## Calculated mean nearest-neighbour distance and density for crystals of space group P4/nmm that contain oxygen

For 16 crystals of space group P4/nmm that contain oxygen, mean nearest-neighbour distance and density were computed using SevenNet-l3i5 in SevenNet 0.13.0, and the results are collected below. Mean atomic mass follows from the chemical formula alone and is given for comparison.

| crystal | mean nearest-neighbour distance (Å) | density (g/cm³) | mean atomic mass (u) |
|---|---|---|---|
| Na2BH4ClO4 | 1.3797 | 2.0 | 13.36 |
| Zn3SiO5 | 1.8113 | 5.1 | 33.80 |
| Mg3SiO5 | 1.8127 | 3.1 | 20.11 |
| WMoO6 | 1.8465 | 5.3 | 46.97 |
| WO3 | 1.8849 | 6.7 | 57.96 |
| MgSnO2 | 2.0684 | 4.6 | 43.75 |
| CuSnO2 | 2.1180 | 5.4 | 53.56 |
| MgCdO2 | 2.1377 | 5.9 | 42.18 |
| BaSrHfTiO6 | 2.1765 | 6.6 | 54.73 |
| YOF | 2.3434 | 5.0 | 41.30 |
| ZrSO | 2.3904 | 5.5 | 46.43 |
| LuClO | 2.4513 | 6.6 | 75.47 |
| LaZnSbO | 2.5812 | 6.5 | 85.51 |
| AgBiTeO | 2.6586 | 8.8 | 115.11 |
| LaClO | 2.6596 | 5.3 | 63.45 |
| NaBiTeO | 2.7039 | 6.8 | 93.89 |

In general, mean atomic mass and density go up together here, with a few departures. Compare LaClO with MgCdO2. The mean atomic mass of LaClO is 63.45 u, that of MgCdO2 42.18 u, and yet the density of LaClO (5.3 g/cm³) is lower than that of MgCdO2 (5.9 g/cm³). More room per atom (19.869 Å³ against 11.862 Å³) makes LaClO less dense than MgCdO2, even though its atoms are heavier. That follows from density being mean atomic mass divided by volume per atom. Here too the tendency breaks down. With 85.51 u, LaZnSbO has a higher mean atomic mass than WO3 (57.96 u). Its density of 6.5 g/cm³ is nonetheless lower than the 6.7 g/cm³ found for WO3.

Whether each crystal can actually be made is not settled by these calculations. Some are only on paper.